The table below lists the lattice parameter a and formation energy of 8 crystals of space group P-42m that contain gold, all calculated with PET-OMat-S in UPET.

| crystal | a (Å) | formation energy (eV/atom) |
|---|---|---|
| Zn3Al5Au4 | 6.1518 | -0.319 |
| Al5Ga3Au4 | 6.1101 | -0.366 |
| Ga2Au4Sn4BiSb | 6.6651 | -0.124 |
| Al5Au4Sn3 | 6.3385 | -0.285 |
| Ag2AuAsS4 | 5.6609 | -0.005 |
| Li2AuAsS4 | 5.5602 | -0.499 |
| Cu2AuAsSe4 | 5.7660 | -0.071 |
| Al5In3Au4 | 6.2819 | -0.336 |

Comparing the lattice parameter a with the formation energy across the table reveals no consistent pattern.